**Computed values for crystals of space group P3m1: formation energy and maximum zone-centre phonon frequency without LO shift**

Below, 19 crystals of space group P3m1 are compared by their formation energy and maximum zone-centre phonon frequency without LO shift, each calculated with PET-OMAD-S as implemented in UPET 0.3.1.

```json
[
  {"crystal": "Si4Ge3Pb2C3", "formation energy (eV/atom)": 0.610, "max. phonon at Γ, no LO shift (cm⁻¹)": 737},
  {"crystal": "Cd4Sn2Te3Se3", "formation energy (eV/atom)": -0.308, "max. phonon at Γ, no LO shift (cm⁻¹)": 181},
  {"crystal": "CaAl2SiPb", "formation energy (eV/atom)": -0.165, "max. phonon at Γ, no LO shift (cm⁻¹)": 321},
  {"crystal": "Cd2PI", "formation energy (eV/atom)": -0.245, "max. phonon at Γ, no LO shift (cm⁻¹)": 317},
  {"crystal": "SiSnC", "formation energy (eV/atom)": 0.956, "max. phonon at Γ, no LO shift (cm⁻¹)": 823},
  {"crystal": "ScAl4GaN6", "formation energy (eV/atom)": -1.347, "max. phonon at Γ, no LO shift (cm⁻¹)": 810},
  {"crystal": "Ta3Nb3C4", "formation energy (eV/atom)": -0.432, "max. phonon at Γ, no LO shift (cm⁻¹)": 672},
  {"crystal": "Al2BSb2As", "formation energy (eV/atom)": 0.063, "max. phonon at Γ, no LO shift (cm⁻¹)": 581},
  {"crystal": "ZrW2N3", "formation energy (eV/atom)": -0.494, "max. phonon at Γ, no LO shift (cm⁻¹)": 678},
  {"crystal": "AlBiAsP", "formation energy (eV/atom)": -0.009, "max. phonon at Γ, no LO shift (cm⁻¹)": 364},
  {"crystal": "Y3Sc2InN6", "formation energy (eV/atom)": -1.574, "max. phonon at Γ, no LO shift (cm⁻¹)": 596},
  {"crystal": "NbSi7C8", "formation energy (eV/atom)": -0.163, "max. phonon at Γ, no LO shift (cm⁻¹)": 888},
  {"crystal": "Sc3Ta2", "formation energy (eV/atom)": 0.177, "max. phonon at Γ, no LO shift (cm⁻¹)": 200},
  {"crystal": "ZrNb2Mo3N6", "formation energy (eV/atom)": -0.932, "max. phonon at Γ, no LO shift (cm⁻¹)": 599},
  {"crystal": "TaNbC2", "formation energy (eV/atom)": -0.662, "max. phonon at Γ, no LO shift (cm⁻¹)": 686},
  {"crystal": "ZrSi3SnC3", "formation energy (eV/atom)": 0.272, "max. phonon at Γ, no LO shift (cm⁻¹)": 856},
  {"crystal": "GePbC", "formation energy (eV/atom)": 0.878, "max. phonon at Γ, no LO shift (cm⁻¹)": 684},
  {"crystal": "Zr3Ta2", "formation energy (eV/atom)": 0.175, "max. phonon at Γ, no LO shift (cm⁻¹)": 185},
  {"crystal": "CdPbSe2", "formation energy (eV/atom)": -0.405, "max. phonon at Γ, no LO shift (cm⁻¹)": 178}
]
```

Knowing the maximum zone-centre phonon frequency without LO shift of a crystal here tells us little about its formation energy. Although Ta3Nb3C4 and GePbC are almost identical in maximum zone-centre phonon frequency without LO shift (672 cm⁻¹ versus 684 cm⁻¹), they differ noticeably in formation energy (−0.432 eV/atom versus 0.878 eV/atom). Among these crystals, SiSnC has the highest formation energy at 0.956 eV/atom, while Y3Sc2InN6 has the lowest at −1.574 eV/atom.